The following table reports calculated values of the density and minimum optical phonon frequency for 11 crystals that contain cerium, obtained at the MACE-MPA-0 level in MACE 0.3.16.

| crystal | density (g/cm³) | min. optical phonon at Γ (cm⁻¹) |
|---|---|---|
| CeYIr6B4 (P6/mmm) | 14.52 | 66.94 |
| Ce2CdPt2Pb (Cm) | 11.08 | 49.51 |
| CeIn3Hg2Rh (P-4m2) | 9.72 | 44.79 |
| CeNi4Ge (Cmmm) | 8.68 | 87.17 |
| Ce2InCoAg (Pmc2_1) | 8.14 | 43.94 |
| CeGdCuO4 (Cmcm) | 7.63 | -129.56 |
| CeYO3 (P3m1) | 6.27 | 109.35 |
| SrCeO3 (P3m1) | 5.83 | 101.68 |
| CeRu4P12 (Im-3) | 5.78 | 83.49 |
| CeB5C (P4mm) | 5.14 | 190.36 |
| CeB6 (Pm-3m) | 4.87 | 190.85 |

The minimum optical phonon frequency spans the range from -129.56 cm⁻¹ for CeGdCuO4 to 190.85 cm⁻¹ for CeB6. In most of these crystals a higher minimum optical phonon frequency is matched by a lower density, although this holds as a tendency rather than a rule. One pair that goes against it is CeYIr6B4 and CeGdCuO4. Although CeYIr6B4 has the higher minimum optical phonon frequency, 66.94 cm⁻¹ compared with -129.56 cm⁻¹, its density of 14.52 g/cm³ is higher than the 7.63 g/cm³ of CeGdCuO4. Averaged over the 3 crystals that contain boron, the minimum optical phonon frequency is 149.38 cm⁻¹, while the other crystals average 48.80 cm⁻¹. It is worth keeping in mind when reading the phonon table that a negative frequency represents an imaginary one, and that such a mode means the structure cannot be stable in this arrangement.